# Density and volume per atom across crystals of space group P4/nmm that contain iodine

The numbers below are calculated, not measured: density and volume per atom for 6 crystals of space group P4/nmm that contain iodine, obtained with PBE in VASP. Unlike the other columns, the mean atomic mass is simply worked out from the formula.

```
crystal	mean atomic mass (u)	density (g/cm³)	volume per atom (Å³)
Si2I	61.0	4.11	24.6
BI	68.9	3.91	29.2
ZrSnI	112.3	6.66	28.0
SrPrI	118.5	4.02	48.9
TaGeI	126.8	9.04	23.3
PrW2I2	152.5	10.74	23.6
```

- In this set, SrPrI has the largest volume per atom, 48.9 Å³, and TaGeI the smallest, 23.3 Å³.
- Looking down the columns, crystals with a higher density usually show a smaller volume per atom.
- Compare ZrSnI with Si2I. Although ZrSnI has the higher density, 6.66 g/cm³ against 4.11 g/cm³, its volume per atom of 28.0 Å³ is larger than that of Si2I, 24.6 Å³.
- Although ZrSnI has the larger volume per atom, it is denser than Si2I, because the mean atomic mass of ZrSnI is 112.3 u compared with 61.0 u for Si2I. Density is mass over volume, and here the mass wins.